### Calculated defect formation energy, maximum shift of a host atom and density of states near the Fermi level for carbon vacancies in crystals that contain carbon

The 14 carbon vacancies in crystals that contain carbon in the table below are compared by their defect formation energy, maximum shift of a host atom and density of states near the Fermi level. Every entry is a calculated value, obtained with r2SCAN as implemented in VASP.

| crystal | crystal structure | defect | defect formation energy (eV) | max. shift of a host atom (Å) | DOS within 0.4 eV of the Fermi level (states/eV per atom) |
|---|---|---|---|---|---|
| TiNbAlC | P-3m1 | C vacancy (next to 6 Ti), cell of 31 atoms | 3.3 | 0.07 | 0.415 |
| V2AlC | P6_3/mmc | C vacancy, cell of 31 atoms | 2.6 | 0.02 | 0.582 |
| Hf2CN | R-3m | C vacancy, cell of 27 atoms | 2.6 | 0.09 | 0.239 |
| Ta4C3 | R3m | C vacancy (site 1 of 3), cell of 27 atoms | 2.2 | 0.05 | 0.369 |
| Zr2Hf2C3N | R3m | C vacancy (next to 3 Hf and 3 Zr), cell of 31 atoms | 2.1 | 0.07 | 0.204 |
| Ti3CN2 | P-3m1 | C vacancy, cell of 23 atoms | 1.5 | 0.07 | 0.375 |
| Zr3MoC4 | R-3m | C vacancy (next to 6 Zr), cell of 31 atoms | 1.4 | 0.18 | 0.256 |
| Hf2Ti4C3N3 | Cm | C vacancy (next to 1 Hf and 5 Ti), cell of 35 atoms | 1.3 | 0.14 | 0.282 |
| HfTaC2 | R-3m | C vacancy, cell of 27 atoms | 1.3 | 0.10 | 0.245 |
| HfNbC2 | R-3m | C vacancy, cell of 27 atoms | 1.0 | 0.12 | 0.268 |
| ScTaC2 | Pmmn | C vacancy (next to 4 Sc and 2 Ta), cell of 31 atoms | 0.9 | 0.14 | 0.187 |
| Nb6C5N | P-31m | C vacancy (site 1 of 3), cell of 35 atoms | 0.6 | 0.12 | 0.413 |
| Al3InC3 | P-6m2 | C vacancy (4-fold site), cell of 27 atoms | -0.9 | 0.28 | 0.165 |
| Ge7C | P3m1 | C vacancy, cell of 31 atoms | -1.7 | 1.33 | 0.149 |

The maximum shift of a host atom ranges from 0.02 Å for the C vacancy in V2AlC to 1.33 Å for the C vacancy in Ge7C. The table points to an inverse tendency: the maximum shift of a host atom mostly declines as the defect formation energy grows. One departure from the rule concerns the C vacancy in Zr3MoC4 and the C vacancy in Nb6C5N. Although the C vacancy in Zr3MoC4 has the higher defect formation energy (1.4 eV, compared with 0.6 eV), its maximum shift of a host atom of 0.18 Å is larger than the 0.12 Å of the C vacancy in Nb6C5N. The comparison of the C vacancy in TiNbAlC with the C vacancy in Ta4C3 yields a further exception. Here the C vacancy in TiNbAlC shows the higher defect formation energy, 3.3 eV against 2.2 eV for the C vacancy in Ta4C3, and still its maximum shift of a host atom is larger, namely 0.07 Å rather than 0.05 Å.

Only neutral defects are treated, and the energies assume that atoms are exchanged with the pure elements.